Table of Poisson's ratio and mean nearest-neighbour distance for crystals of four elements

This entry lists 7 crystals of four elements together with their Poisson's ratio and mean nearest-neighbour distance, which I obtained from CHGNet 0.3.0 calculations in the chgnet package. The mean atomic mass is determined by the formula and is not a computed result.

```
crystal	structure	Poisson's ratio	mean nearest-neighbour distance (Å)	mean atomic mass (u)
BaCaHf2O6	Pmm2	0.304	2.1864	63
InAg2SbO5	P4mm	0.400	2.1481	59
La2AlCoO6	P4/mmm	0.291	2.0660	46
HfTiNi2O6	R3	0.329	1.9801	44
Ti2CoNiO6	R3	0.348	1.9212	31
Ca2TiGeO6	P4/mmm	0.279	2.0548	30
Na2MnFeF6	C2/m	0.347	2.1561	27
```

Of all entries, InAg2SbO5 comes out with the highest Poisson's ratio (0.400), while Ca2TiGeO6 has the lowest (0.279). I see no clear relation between the Poisson's ratio and the mean atomic mass in this table.